Formation energy and maximum zone-centre phonon frequency without LO shift of crystals of two elements

Below are formation energy and maximum zone-centre phonon frequency without LO shift of 13 crystals of two elements, calculated with HSE06 using the unnamed plane-wave code.

\begin{tabular}{lrr}
\hline
crystal & formation energy (eV/atom) & max. phonon at Γ, no LO shift (cm⁻¹) \\
\hline
CoMo (Pmma) & 0.4827 & 263.9 \\
Si3Sb4 (P6\_3/m) & 0.4143 & 357.0 \\
VCu (CsCl type) & 0.3524 & 214.1 \\
V2Co (I4/mcm) & 0.1294 & 358.0 \\
SiGe (P3m1) & 0.0239 & 421.8 \\
Au7Sn (Fm-3m) & -0.0093 & 138.2 \\
V5Mo3 (P4/mmm) & -0.1031 & 317.5 \\
VGa (Cmcm) & -0.2073 & 323.9 \\
CuPd (CsCl type) & -0.2154 & 207.9 \\
Cd2Pt (antifluorite) & -0.3081 & 131.2 \\
ZrGa2 (Cmcm) & -0.5055 & 252.9 \\
Ti5Ru3 (P4/mmm) & -0.7475 & 362.5 \\
Al3Pd2 (P-3m1) & -0.9235 & 333.8 \\
\hline
\end{tabular}

Across these crystals, knowing the formation energy says little about the maximum zone-centre phonon frequency without LO shift. CoMo and Al3Pd2 mark the two ends of the range in formation energy, with 0.4827 eV/atom and -0.9235 eV/atom.